This table contains 9 crystals of space group P312 and their mean nearest-neighbour distance, band gap, formation energy and density, each calculated with PBE in VASP.

\begin{tabular}{lrrrr}
\hline
crystal & mean nearest-neighbour distance (Å) & band gap (eV) & formation energy (eV/atom) & density (g/cm³) \\
\hline
Al7Pt3WMo & 2.693 & 0.0 & -0.4100 & 9.5 \\
Al7Rh3WMo & 2.643 & 0.0 & -0.3730 & 7.2 \\
LuTiTeO6 & 2.029 & 0.0 & -2.3812 & 6.5 \\
LaZrTaO6 & 2.071 & 4.1 & -3.2961 & 6.4 \\
LaTaVO6 & 2.013 & 0.0 & -2.9273 & 6.3 \\
AlInCu2O4 & 1.919 & 0.8 & -1.5621 & 5.7 \\
LiPtClO6 & 1.843 & 0.9 & -0.1766 & 5.6 \\
LaTiSbO6 & 2.043 & 2.8 & -2.6309 & 5.4 \\
LiPdClO6 & 1.804 & 1.3 & -0.1177 & 4.2 \\
\hline
\end{tabular}

LaZrTaO6 and LaTaVO6 have nearly the same density (6.4 g/cm³ and 6.3 g/cm³), but their band gap differs clearly: 4.1 eV against 0.0 eV. Across the table, the band gap generally falls as the density rises. LaZrTaO6 and LiPtClO6 run against this tendency: LaZrTaO6 has the higher density (6.4 g/cm³ against 5.6 g/cm³), yet its band gap is larger (4.1 eV against 0.9 eV). For the 3 crystals that contain lanthanum, the mean band gap is 2.3 eV. For the remaining crystals it is 0.5 eV.

The densities here are likely slightly low, as PBE usually overestimates volumes by a small amount.